**Calculated substitution energy and density of states near the Fermi level of phosphorus-doped crystals that contain carbon**

The following table holds calculated values. It gives the substitution energy and density of states near the Fermi level for 9 phosphorus-doped crystals that contain carbon. The calculations used PBEsol in the unnamed plane-wave code.

| crystal | crystal structure | defect | substitution energy (eV) | DOS within 0.4 eV of the Fermi level (states/eV per atom) |
|---|---|---|---|---|
| Si5C | I-4m2 | P-doped, cell of 54 atoms | -0.3 | 0.1 |
| Si4GeC3 | Amm2 | P-doped, cell of 32 atoms | -1.5 | 0.1 |
| ZrHfC2 | R-3m | P-doped, cell of 28 atoms | 0.1 | 0.2 |
| Si2Ge2SnC | Cm | P-doped, cell of 36 atoms | -2.5 | 0.2 |
| NbSi5C6 | P3m1 | P-doped, cell of 48 atoms | 1.4 | 0.2 |
| YC2 | I4/mmm | P-doped, cell of 24 atoms | 0.4 | 0.3 |
| HfTa4C5 | C2/m | P-doped, cell of 30 atoms | 1.6 | 0.3 |
| Zr2W2C3 | R3m | P-doped, cell of 28 atoms | 0.9 | 0.4 |
| Nb2C | CdI2 type | P-doped, −1% biaxial strain in the (0001) plane, cell of 27 atoms | 1.4 | 0.5 |

- No crystal in the table has a substitution energy above that of P-doped HfTa4C5, which is 1.6 eV. None has a substitution energy below that of P-doped Si2Ge2SnC, which is -2.5 eV.
- As a rule, a higher density of states near the Fermi level goes with a higher substitution energy in this table.
- P-doped YC2 and P-doped NbSi5C6 form an exception. P-doped YC2 has the higher density of states near the Fermi level of the two, with 0.3 states/eV per atom against 0.2 states/eV per atom. Its substitution energy, however, is lower, with 0.4 eV against 1.4 eV.
- P-doped Si2Ge2SnC and P-doped Si5C form another exception. P-doped Si2Ge2SnC has the higher density of states near the Fermi level, at 0.2 states/eV per atom against 0.1 states/eV per atom. Yet its substitution energy is lower, at -2.5 eV against -0.3 eV.
- Of the crystals in the table, 4 contain silicon. For these, the substitution energy averages -0.7 eV. For the rest, it averages 0.9 eV.

The defect energies are for neutral defects. The atoms involved are exchanged with the pure elements.